## Crystals that contain tungsten: Fermi velocity and density of states near the Fermi level

Calculations with r2SCAN in VASP give the Fermi velocity and density of states near the Fermi level for the 13 crystals that contain tungsten in the table below. The atomic positions and cell shapes come from an earlier relaxation with PBE. Note the difference in origin: the mean atomic mass follows from the formula, while the other values were calculated.

```json
[
  {"crystal": "ZrWC2 (R-3m)", "mean Fermi velocity (×10⁵ m/s)": 6.1, "mean atomic mass (u)": 75, "DOS within 0.2 eV of the Fermi level (states/eV per atom)": 0.273},
  {"crystal": "WSi (WC type)", "mean Fermi velocity (×10⁵ m/s)": 5.0, "mean atomic mass (u)": 106, "DOS within 0.2 eV of the Fermi level (states/eV per atom)": 0.305},
  {"crystal": "TaW3 (P2/m)", "mean Fermi velocity (×10⁵ m/s)": 7.7, "mean atomic mass (u)": 183, "DOS within 0.2 eV of the Fermi level (states/eV per atom)": 0.326},
  {"crystal": "NbW2 (Fmmm)", "mean Fermi velocity (×10⁵ m/s)": 7.9, "mean atomic mass (u)": 154, "DOS within 0.2 eV of the Fermi level (states/eV per atom)": 0.433},
  {"crystal": "HfAlWC (R3m)", "mean Fermi velocity (×10⁵ m/s)": 4.1, "mean atomic mass (u)": 100, "DOS within 0.2 eV of the Fermi level (states/eV per atom)": 0.447},
  {"crystal": "WMo3 (R-3m)", "mean Fermi velocity (×10⁵ m/s)": 7.8, "mean atomic mass (u)": 118, "DOS within 0.2 eV of the Fermi level (states/eV per atom)": 0.521},
  {"crystal": "VWAs2 (P-3m1)", "mean Fermi velocity (×10⁵ m/s)": 3.6, "mean atomic mass (u)": 96, "DOS within 0.2 eV of the Fermi level (states/eV per atom)": 0.558},
  {"crystal": "TaWMo (P3m1)", "mean Fermi velocity (×10⁵ m/s)": 5.7, "mean atomic mass (u)": 154, "DOS within 0.2 eV of the Fermi level (states/eV per atom)": 0.693},
  {"crystal": "TiCu2W (Pmm2)", "mean Fermi velocity (×10⁵ m/s)": 4.0, "mean atomic mass (u)": 90, "DOS within 0.2 eV of the Fermi level (states/eV per atom)": 0.751},
  {"crystal": "GaCoW2 (Heusler)", "mean Fermi velocity (×10⁵ m/s)": 3.8, "mean atomic mass (u)": 124, "DOS within 0.2 eV of the Fermi level (states/eV per atom)": 0.951},
  {"crystal": "TiAlCoW (Pmmm)", "mean Fermi velocity (×10⁵ m/s)": 3.2, "mean atomic mass (u)": 79, "DOS within 0.2 eV of the Fermi level (states/eV per atom)": 1.016},
  {"crystal": "TiW (Imma)", "mean Fermi velocity (×10⁵ m/s)": 3.5, "mean atomic mass (u)": 116, "DOS within 0.2 eV of the Fermi level (states/eV per atom)": 1.099},
  {"crystal": "TiTaW (P3m1)", "mean Fermi velocity (×10⁵ m/s)": 3.1, "mean atomic mass (u)": 138, "DOS within 0.2 eV of the Fermi level (states/eV per atom)": 1.136}
]
```

If we compare two crystals, the one with the higher density of states near the Fermi level will in most cases have the lower Fermi velocity. WMo3 and WSi go against the tendency. Although the density of states near the Fermi level of WMo3 is higher (0.521 states/eV per atom versus 0.305 states/eV per atom), its Fermi velocity is higher than that of WSi (7.8 ×10⁵ m/s versus 5.0 ×10⁵ m/s).